For 11 films that contain iron, surface energy and maximum atomic spin moment were calculated with PBE in Quantum ESPRESSO and are tabulated below.

| crystal | crystal structure | film | surface energy (J/m²) | max. spin moment of an atom (μB) |
|---|---|---|---|---|
| FeSi2(111) | fluorite | 12.4 Å | 1.3 | 0.002 |
| FeCoSi2(100) | P2_1 | 4.4 Å | 2.1 | 1.826 |
| KFeSe2(001) | C2/c | 5.2 Å | 0.4 | 2.395 |
| AlFe3(110) | Fm-3m | 6.1 Å | 2.1 | 2.506 |
| FeNi6(100) | C2/m | 4.1 Å | 2.2 | 2.798 |
| FeNi2(100) | I4/mmm | 3.8 Å | 2.3 | 2.849 |
| FeNi(101) | P4/mmm | 8.2 Å | 2.2 | 2.859 |
| FeCo(11-20) | R-3m | 3.8 Å | 2.3 | 2.900 |
| Fe3Pt(111) | Cu3Au type | 8.6 Å | 1.9 | 2.905 |
| Fe2NiNO(110) | I4mm | 7.9 Å | 0.8 | 3.270 |
| FeCl2(100) | rutile | 5.9 Å | 0.0 | 3.417 |

Across the table, the surface energy gives little indication of the maximum atomic spin moment. The maximum atomic spin moment is largest for FeCl2(100), at 3.417 μB, and smallest for FeSi2(111), at 0.002 μB.